Calculated work function and density of states near the Fermi level of films that contain nickel

Below, 16 films that contain nickel are compared by their work function and density of states near the Fermi level, each calculated with LDA as implemented in SIESTA. All calculations start from structures that had already been relaxed with PBEsol.

| crystal | crystal structure | film | work function (eV) | DOS within 0.2 eV of the Fermi level (states/eV per atom) |
|---|---|---|---|---|
| NiPdGe2(100) | Pmn2_1 | 5.3 Å | 4.53 | 0.44 |
| CoNi2RuSi8(100) | – | 8 Å, Ru at the surface | 5.07 | 0.45 |
| Co2NiSi6(11-20) | P-3m1 | 3.8 Å | 4.75 | 0.49 |
| Fe2CoNi(110) | Pmmm | 4.0 Å | 4.85 | 1.04 |
| NiPt(11-20) | R-3m | 8.0 Å | 5.00 | 1.81 |
| TiNi2Pt2Mo(010) | Cm | 6.8 Å | 4.43 | 1.09 |
| NiBi(10-10) | NiAs type | 7.1 Å | 4.40 | 0.94 |
| NiPdSi(11-20) | P3m1 | 7.9 Å | 4.99 | 0.58 |
| Co2Ni3(001) | Immm | 18.4 Å | 4.29 | 1.28 |
| NiPdSi2(010) | Pmc2_1 | 5.8 Å | 4.46 | 0.53 |
| Ni2SiGe(010) | P2_1/m | 6.7 Å | 4.70 | 0.43 |
| NiPtRu2(11-20) | P3m1 | 6.7 Å | 4.76 | 1.47 |
| NiTeSe(11-20) | P3m1 | 7.4 Å | 4.95 | 0.63 |
| CoNiSi4(100) | Pmmn | 7.5 Å | 5.08 | 0.42 |
| Fe2NiPt(110) | Pmmm | 6.3 Å | 5.16 | 0.88 |
| FeNi2Pt(110) | Pmmm | 4.2 Å | 5.39 | 1.09 |

Among these crystals, FeNi2Pt(110) has the largest work function at 5.39 eV, while Co2Ni3(001) has the smallest at 4.29 eV. Within this table, the work function and the density of states near the Fermi level show no clear relation to each other. Of the crystals in the table, 3 contain iron. Their mean work function is 5.13 eV, against 4.72 eV for the others. The work function of NiPt(11-20), 5.00 eV, is close to that of NiPdSi(11-20), 4.99 eV. Their density of states near the Fermi level values, however, are clearly apart (1.81 states/eV per atom for NiPt(11-20) and 0.58 states/eV per atom for NiPdSi(11-20)).